## Values of electron affinity, ionisation energy and minimum direct gap for sheets that contain oxygen

This table lists the electron affinity, ionisation energy and minimum direct gap of 10 sheets that contain oxygen, calculated with HSE06 in VASP. The crystal structures were relaxed with PBE+D3(BJ) before these calculations.

\begin{tabular}{lrrrr}
\hline
crystal & form & electron affinity (eV) & ionisation energy (eV) & minimum direct gap (eV) \\
\hline
CuAuO4F2 & 2 layers & 6.0 & 8.1 & 2.047 \\
Ge2CO2 & 4 layers & 5.6 & 8.4 & 2.837 \\
Hg6Si2O7 & 2 layers & 3.7 & 6.5 & 2.873 \\
SbBrO & single layer & 4.8 & 7.4 & 3.687 \\
TaVO5 & single layer & 6.3 & 9.7 & 3.738 \\
V2O5 & single layer & 6.3 & 9.8 & 3.906 \\
MgZnH4O4 & 3 layers & 1.1 & 5.1 & 4.082 \\
Hg2SiO4 & 2 layers & 3.6 & 7.8 & 4.531 \\
NaBH4O4 & 2 layers & 1.0 & 7.2 & 6.210 \\
Si3As2O9 & 2 layers & 1.0 & 7.6 & 6.683 \\
\hline
\end{tabular}

The minimum direct gap ranges from 2.047 eV for CuAuO4F2 up to 6.683 eV for Si3As2O9. Crystals with a larger electron affinity tend to have a smaller minimum direct gap. V2O5 and Hg6Si2O7 go against the trend. With 6.3 eV against 3.7 eV, V2O5 has the larger electron affinity, yet its minimum direct gap of 3.906 eV is larger than the 2.873 eV of Hg6Si2O7.